## Calculated band gaps of crystals that contain oxygen

Using VASP with TPSS, we calculated the band gaps of 8 crystals that contain oxygen. The table summarizes the values. The calculations were performed on crystal structures previously relaxed with PBE. The mean atomic mass is taken from the formula of each crystal and was not calculated.

| crystal | structure | band gap (eV) | mean atomic mass (u) |
|---|---|---|---|
| ZrSiO4 | P-4m2 | 2.26 | 31 |
| CaO | rock salt | 3.76 | 28 |
| TiSnO2 | P-6 | 0.00 | 50 |
| NbFeO4 | I-4m2 | 0.00 | 35 |
| BaCuO2 | Cmcm | 0.00 | 58 |
| AlGaO3 | R-3 | 3.85 | 29 |
| Ga4GeO8 | C2/m | 2.13 | 37 |
| TiRuW2O8 | P2/m | 0.00 | 54 |

In most cases, a higher mean atomic mass goes together with a smaller band gap. Compare AlGaO3 and CaO: the mean atomic mass is higher for AlGaO3 (29 u as opposed to 28 u), yet the band gap of AlGaO3 is larger, at 3.85 eV against 3.76 eV.